Below are the maximum zone-centre phonon frequency without LO shift and lattice parameter a of 7 crystals with the Heusler structure that contain germanium. None of these numbers comes from experiment. They were all calculated in SevenNet 0.13.0 at the SevenNet-0 level.

```
crystal  max. phonon at Γ, no LO shift (cm⁻¹)  a (Å)
FeCo2Ge                                   214   5.73
MnCo2Ge                                   203   5.73
ZnCo2Ge                                   207   5.75
VCo2Ge                                    204   5.78
BePt2Ge                                   104   6.08
Ir2SiGe                                   124   6.12
ScRuGe2                                   195   6.32
```

Now compare maximum zone-centre phonon frequency without LO shift and lattice parameter a. Crystals with a higher maximum zone-centre phonon frequency without LO shift mostly have a smaller lattice parameter a. This is a tendency, not a strict rule. Here is a case that breaks the rule. ScRuGe2 has a maximum zone-centre phonon frequency without LO shift of 195 cm⁻¹, BePt2Ge one of 104 cm⁻¹. So the maximum zone-centre phonon frequency without LO shift is higher for ScRuGe2. Its lattice parameter a is 6.32 Å, though, and that is larger than 6.08 Å for BePt2Ge.

For FeCo2Ge the maximum zone-centre phonon frequency without LO shift is 214 cm⁻¹. No crystal in the table goes above that. For BePt2Ge it is 104 cm⁻¹, and none goes below. Compare two groups. Group one: the 4 crystals that contain cobalt, with a mean maximum zone-centre phonon frequency without LO shift of 207 cm⁻¹. Group two: the rest, with 141 cm⁻¹.